### Calculation results for elemental crystals, minimum direct gap and width of the top valence band

Below are 9 elemental crystals. For each, the minimum direct gap and width of the top valence band were calculated. The calculations used PBEsol in the unnamed plane-wave code.

```
crystal	minimum direct gap (eV)	top valence band width (eV)
C (diamond)	5.6	8.51
C (I4/mmm)	4.6	5.83
Si (diamond)	2.5	3.90
C (Cmcm)	3.5	3.69
C (R-3)	4.7	3.24
Se (P3_121)	0.5	2.58
B (I4_132)	2.6	2.55
Si (Cmcm)	0.5	1.97
S (P3_221)	1.9	0.51
```

The minimum direct gap tends to follow the width of the top valence band. It is mostly larger where the width of the top valence band is larger. Si (diamond) and C (R-3) break the tendency. With 3.90 eV, the width of the top valence band of Si (diamond) is larger than the 3.24 eV of C (R-3). Its minimum direct gap, 2.5 eV, is smaller than the 4.7 eV of C (R-3). Averaged over the 4 crystals that contain carbon, the minimum direct gap is 4.6 eV. Averaged over the others, it is 1.6 eV. With 2.58 eV and 2.55 eV, the width of the top valence band of Se and B is nearly the same. The minimum direct gap of Se is 0.5 eV, that of B is 2.6 eV.